Table of density, effective electron mass, mean nearest-neighbour distance and band gap, crystals of three elements

The table lists the density, effective electron mass, mean nearest-neighbour distance and band gap of 10 crystals of three elements. All values were calculated with LDA in Quantum ESPRESSO 7.5.

```
crystal,structure,density (g/cm³),electron mass (mₑ),mean nearest-neighbour distance (Å),band gap (eV)
YInN2,P3m1,6.009,0.118,2.16,0.53
CdZnS2,P-4m2,4.761,0.136,2.35,1.33
NaInO2,R-3m,5.922,0.279,2.23,2.16
HfSiC2,P6_3mc,7.530,0.295,1.93,0.97
AlPSe4,I-4,4.280,0.492,2.25,0.90
BaTiO3,P4mm,6.267,0.561,2.08,1.82
ZrNCl,R-3m,4.708,0.864,2.31,1.73
Ba2RuH6,Fm-3m,5.186,1.118,1.96,1.73
LaTaO4,Cmc2_1,8.094,1.183,2.01,3.29
TiGeO4,P6_3mc,2.315,4.039,1.73,4.51
```

A larger effective electron mass usually goes with a larger band gap in this table. Not all pairs follow the trend. ZrNCl has a larger effective electron mass than NaInO2 (0.864 mₑ vs. 0.279 mₑ). Its band gap is smaller, though: 1.73 eV vs. 2.16 eV. The band gap spans from 0.53 eV for YInN2 to 4.51 eV for TiGeO4.